### Table of minimum optical phonon frequency and formation energy for crystals of space group P4mm

We calculate the minimum optical phonon frequency and formation energy of 6 crystals of space group P4mm with LDA, using SIESTA, and collect the results in the table below.

```
crystal     min. optical phonon at Γ (cm⁻¹)  formation energy (eV/atom)
SnPbO2                                101.8                     -1.4422
Sc2CuAg                               135.1                     -0.1452
Ni2TeSe                               112.3                     -0.1004
Nb2CuAg                               129.8                      0.2309
WMoO6                                -802.6                     -2.4011
Na2Au2TeSe                            -35.6                     -0.4345
```

Of all crystals in the table, Sc2CuAg has the highest minimum optical phonon frequency (135.1 cm⁻¹) and WMoO6 the lowest (-802.6 cm⁻¹). In most cases, a higher minimum optical phonon frequency goes together with a higher formation energy. Compare SnPbO2 with Na2Au2TeSe: SnPbO2 has the higher minimum optical phonon frequency, 101.8 cm⁻¹ against -35.6 cm⁻¹, while its formation energy of -1.4422 eV/atom is lower than the -0.4345 eV/atom of Na2Au2TeSe. The table reports imaginary phonon frequencies with a minus sign, so a negative entry tells us that this form of the structure is not stable.